# Crystals that contain tantalum and their computed mean nearest-neighbour distance and formation energy

Here we have 17 crystals that contain tantalum. Their mean nearest-neighbour distance and formation energy were computed with r2SCAN, using VASP. Not every crystal in this list is known to be makeable, and some exist only on paper. Calculations of this kind cannot settle that.

| crystal | structure | mean nearest-neighbour distance (Å) | formation energy (eV/atom) |
|---|---|---|---|
| TaSn2B | P3m1 | 2.430 | 0.5016 |
| Ta2WMo2 | Fmmm | 2.729 | -0.0591 |
| TiTaAl3Co3 | R-3m | 2.634 | -0.2038 |
| Ti2TaNbCu2Ru2 | Pmmm | 2.673 | -0.2484 |
| TaW2CN2 | P3m1 | 2.185 | -0.5232 |
| TaV3B4 | Cm | 2.035 | -0.8615 |
| TaNb3P4 | Cm | 2.534 | -1.0796 |
| ZrTa2Nb2MoN6 | P-6 | 2.080 | -1.3164 |
| Hf2TaN3 | Cm | 2.236 | -1.4908 |
| ZrTiTa2N4 | Pmm2 | 2.184 | -1.5648 |
| Hf3Ta2N5 | C2/m | 2.207 | -1.6128 |
| ScTaPb2O6 | Fm-3m | 2.170 | -2.6093 |
| NaLiTa2O6 | Cmmm | 2.069 | -2.8929 |
| NaTaO3 | cubic perovskite | 2.138 | -2.9043 |
| Ba3Ta2ZnO9 | P-3m1 | 2.168 | -3.1429 |
| TaNbAl2O8 | Pnc2 | 1.885 | -3.1950 |
| ScTaO4 | P-1 | 1.982 | -3.4937 |

If you compare crystals two at a time, the one with the higher formation energy mostly also has the larger mean nearest-neighbour distance. Look at TaV3B4 and Hf3Ta2N5 to see that the rule is not strict: TaV3B4 has a higher formation energy (-0.8615 eV/atom against -1.6128 eV/atom), but a smaller mean nearest-neighbour distance (2.035 Å against 2.207 Å). Looking at the formation energy, TaSn2B sits at the top with 0.5016 eV/atom, while ScTaO4 is at the bottom with -3.4937 eV/atom. Averaged over the 6 crystals that contain oxygen, the formation energy is -3.0397 eV/atom, compared with -0.7690 eV/atom for the rest.